## Crystals that contain tin: density of states near the Fermi level, Fermi velocity, mean nearest-neighbour distance and formation energy

For each of 7 crystals that contain tin the table gives density of states near the Fermi level, Fermi velocity, mean nearest-neighbour distance and formation energy from vdW-DF-cx calculations run in SIESTA.

| crystal | structure | DOS within 0.2 eV of the Fermi level (states/eV per atom) | mean Fermi velocity (×10⁵ m/s) | mean nearest-neighbour distance (Å) | formation energy (eV/atom) |
|---|---|---|---|---|---|
| SiSnPbC | Pmm2 | 0.286 | 8.69 | 2.225 | 0.419 |
| HgSnTeSe | P4/mmm | 0.320 | 6.68 | 2.972 | -0.343 |
| LiSnBi | half-Heusler | 0.330 | 5.76 | 3.143 | -0.091 |
| Ni2AgSn | Heusler | 0.588 | 5.93 | 2.662 | -0.026 |
| NbSiSnC | Pmm2 | 0.620 | 3.36 | 2.149 | 0.522 |
| LiNi2Sn | Heusler | 0.643 | 5.10 | 2.593 | -0.205 |
| LuNi2Sn | Heusler | 0.654 | 3.90 | 2.745 | -0.513 |

- In this table, a higher formation energy usually comes with a smaller mean nearest-neighbour distance.
- An exception: LiSnBi has a higher formation energy than LuNi2Sn (-0.091 eV/atom against -0.513 eV/atom), yet its mean nearest-neighbour distance is larger (3.143 Å against 2.745 Å).
- Mean formation energy: -0.248 eV/atom for the 3 crystals that contain nickel, 0.127 eV/atom for the remaining ones.

Whether each of these crystals can actually be made is not settled by such calculations, and some are purely hypothetical.